**Calculated distance to the site's neighbours, substitution energy and change in volume per atom for selenium-doped crystals**

Calculated here with SevenNet-0+D3(BJ) in SevenNet: distance to the site's neighbours, substitution energy and change in volume per atom of 13 selenium-doped crystals, one row per crystal.

| crystal | crystal structure | defect | mean distance to neighbours (Å) | substitution energy (eV) | change in volume (%) |
|---|---|---|---|---|---|
| AlN | zinc blende | Se-doped, cell of 54 atoms | 2.2661 | 4.0 | 2.981 |
| GaAlN2 | P3m1 | Se-doped, cell of 48 atoms | 2.2839 | 4.4 | 3.532 |
| GaN | zinc blende | Se-doped, cell of 32 atoms | 2.3691 | 2.8 | 5.213 |
| GaS | P6_3/mmc | Se-doped, cell of 32 atoms | 2.4393 | 0.3 | 0.939 |
| Al2AsP | P-4m2 | Se-doped, cell of 32 atoms | 2.4837 | −0.3 | 0.368 |
| SbOF | Pnma | Se-doped, cell of 24 atoms | 2.5352 | 3.8 | 5.440 |
| HfNb3O6 | R-3 | Se-doped, cell of 40 atoms | 2.5543 | 4.1 | 2.242 |
| MoSnS4 | P-6m2 | Se-doped, cell of 24 atoms | 2.5616 | 0.3 | 0.858 |
| HfO2 | CdI2 type | Se-doped, cell of 27 atoms | 2.6694 | 3.7 | 11.305 |
| SnS2 | P6_3mc | Se-doped, cell of 24 atoms | 2.6950 | 0.2 | 0.558 |
| In3SbAs2 | I-4m2 | Se-doped, cell of 30 atoms | 2.7443 | −0.8 | −0.791 |
| ZrSiTe | P4/nmm | Se-doped, cell of 48 atoms | 2.7483 | −0.8 | −0.877 |
| BaBr2 | Pnma | Se-doped, cell of 24 atoms | 3.3394 | 2.3 | −0.405 |

As a rule, though with exceptions, the change in volume per atom is larger in crystals whose substitution energy is higher. Compared with Se-doped HfO2, Se-doped GaAlN2 has a higher substitution energy, 4.4 eV against 3.7 eV, and nevertheless a smaller change in volume per atom, 3.532 % against 11.305 %. Mean substitution energy: 3.9 eV for the 3 crystals that contain oxygen, 1.2 eV for all others. Neutral defects throughout, and the energies assume atoms are exchanged with the pure elements.